Table of gap between filled and empty levels and defect formation energy: point defects in crystals that contain zinc

We ran PBEsol calculations in Quantum ESPRESSO for 11 point defects in crystals that contain zinc, and the table shows the resulting gap between filled and empty levels and defect formation energy.

| crystal | crystal structure | defect | gap between filled and empty levels (eV) | defect formation energy (eV) |
|---|---|---|---|---|
| ZnCd4Te4Se | R3m | Te vacancy (site 4 of 4), cell of 29 atoms | 0.518 | 2.324 |
| ZnCu2SiSe4 | I-4 | Zn-on-Si antisite, cell of 32 atoms | 0.000 | 0.309 |
| Mg5ZnO6 | Cm | O vacancy (site 5 of 6), cell of 35 atoms | 1.524 | 6.348 |
| Zn6Te5Se | P3m1 | Te vacancy (site 4 of 5), cell of 35 atoms | 0.689 | 3.062 |
| ZnHgSeS | P3m1 | S-on-Se antisite (next to 4 Zn), cell of 32 atoms | 0.000 | −0.203 |
| MgZnTe2 | P3m1 | Mg vacancy, cell of 35 atoms | 0.000 | 3.382 |
| Zn2Cd2SeS3 | Pm | S vacancy (site 3 of 3), cell of 31 atoms | 1.682 | 2.159 |
| Zn3Te2S | P3m1 | Te vacancy (site 3 of 4), cell of 35 atoms | 0.153 | 2.706 |
| Zn4SiGeO8 | I-4 | Zn vacancy, cell of 27 atoms | 0.000 | 6.430 |
| MgZn4CdO6 | P2/m | Mg-on-Zn antisite (site 2 of 2), cell of 24 atoms | 0.882 | −2.870 |
| Ba2ZnGe2O7 | P-42_1m | O vacancy (next to 1 Ge), cell of 23 atoms | 2.763 | 3.398 |

For these crystals, gap between filled and empty levels and defect formation energy vary largely independently of each other. Of the crystals in the table, 3 contain cadmium. Their mean defect formation energy is 0.538 eV, while the rest average 3.179 eV. For the defect energies, the defects are neutral and atoms are taken from or returned to the pure elements.